For 8 sheets that contain sulfur, the band gap, ionisation energy and electron affinity given here were calculated with HSEsol, using VASP. All structures used here were previously relaxed with PBE+D3(BJ).

```
crystal                form  band gap (eV)  ionisation energy (eV)  electron affinity (eV)
GaInS2             2 layers           2.41                   6.790                     4.4
ZrSnS4         single layer           1.01                   7.193                     6.2
WSeS               4 layers           1.32                   5.635                     4.3
PtS2           single layer           2.69                   7.129                     4.4
Sb2S3              2 layers           0.80                   5.917                     5.1
MoS2     parallel, S over S           2.17                   6.181                     4.0
HfTiS4         single layer           1.09                   6.535                     5.4
TiS3               2 layers           1.08                   5.882                     4.8
```

The electron affinity ranges from 4.0 eV for MoS2 to 6.2 eV for ZrSnS4. In general, a larger electron affinity goes together with a smaller band gap in this set, although the relation is not strict. PtS2 and MoS2 illustrate that the relation is not strict: PtS2 has the larger electron affinity of the two (4.4 eV against 4.0 eV), yet the larger band gap (2.69 eV against 2.17 eV).